# Calculated band gaps for crystals that contain indium

For 10 crystals that contain indium, we calculated the band gaps with PBE+D3 in GPAW 26.7.0, and the results are listed in the table. Keep in mind that the structures were not relaxed with the same method: the relaxation was done with PBEsol. The mean atomic mass follows from the formula of each crystal and was not calculated.

```
crystal   structure  band gap (eV)  mean atomic mass (u)
AlInO3          R32            2.6                    38
InAlN2        I-42d            1.4                    42
Al2InP3        Imm2            1.5                    44
LiInS2       Pna2_1            2.4                    46
GaInAsN        Pmm2            0.0                    68
GaInSbN        P3m1            0.0                    80
LiInCuAu      F-43m            0.0                    96
InAlSb2        P3m1            0.3                    96
In2Cd          C2/m            0.0                   114
InBiTe         P3m1            0.0                   150
```

Among the crystals that contain aluminium, of which there are 4, the band gap averages 1.4 eV. The rest of the table averages 0.4 eV. Compare mean atomic mass and band gap and you find that the higher the mean atomic mass, the smaller the band gap, in most but not all cases. The tendency does not hold everywhere. Take InAlSb2 and GaInAsN: InAlSb2 has the higher mean atomic mass, 96 u against 68 u, but its band gap of 0.3 eV is larger than the 0.0 eV of GaInAsN. A known tendency of PBE+D3 is that its band gaps are usually smaller than measured ones.